### Data for crystals of space group C2/m that contain bromine: density and band gap

This table contains calculated density and band gap for 10 crystals of space group C2/m that contain bromine. Method: PBE. Code: VASP.

| crystal | density (g/cm³) | band gap (eV) |
|---|---|---|
| Bi4PBrO4 | 8.44 | 0.4 |
| V2PtP2Br2 | 6.46 | 0.0 |
| NaAg4Br5 | 5.60 | 1.1 |
| GePbBr4 | 5.30 | 2.2 |
| RbAuBr3 | 4.74 | 0.7 |
| Li2AgBr3 | 4.43 | 2.6 |
| CsRbLi4Br6 | 3.42 | 4.2 |
| Li12I2BrCl9 | 2.66 | 3.9 |
| Li6Br3N | 2.58 | 2.4 |
| Li12IBr2Cl9 | 2.57 | 4.5 |

Crystals with a higher density tend to have a smaller band gap. An exception is CsRbLi4Br6: its density is higher than that of Li6Br3N (3.42 g/cm³ against 2.58 g/cm³), yet its band gap is larger (4.2 eV against 2.4 eV).